On the net spin moment per atom and work function of films that contain iron

The following table gives the calculated net spin moment per atom and work function of 7 films that contain iron. The calculations were carried out with rVV10 in VASP. Prior to these calculations, the structures had been relaxed with PBE.

\begin{tabular}{lrrrr}
\hline
crystal & crystal structure & film & net moment per atom (μB) & work function (eV) \\
\hline
Fe3Ni2Sb10(001) & – & 8 Å, Ni at the surface & 0.222 & 4.580 \\
FeSb2(001) & – & 8 Å, Fe at the surface & 0.513 & 4.473 \\
AlFeCo2(110) & P4/mmm & 8.1 Å & 1.223 & 4.951 \\
Mn2FeGe(100) & Ama2 & 8.3 Å & 1.400 & 4.796 \\
FeNi(110) & P4/mmm & 10.7 Å & 1.623 & 4.849 \\
Fe6CoPd(010) & – & 8 Å, Pd at the surface & 2.183 & 5.119 \\
Fe3Co(010) & – & 8 Å, Co at the surface & 2.370 & 5.066 \\
\hline
\end{tabular}

The work function and the net spin moment per atom are broadly related in the same sense, a larger work function usually going with a larger net spin moment per atom. An exception is provided by Fe3Ni2Sb10(001) and FeSb2(001). The work function is larger for Fe3Ni2Sb10(001), at 4.580 eV compared with 4.473 eV, yet the net spin moment per atom of Fe3Ni2Sb10(001) is smaller, at 0.222 μB compared with 0.513 μB. A mean work function of 5.045 eV is obtained for the 3 crystals that contain cobalt, as compared with 4.675 eV for the others. The work function ranges from 4.473 eV for FeSb2(001) to 5.119 eV for Fe6CoPd(010).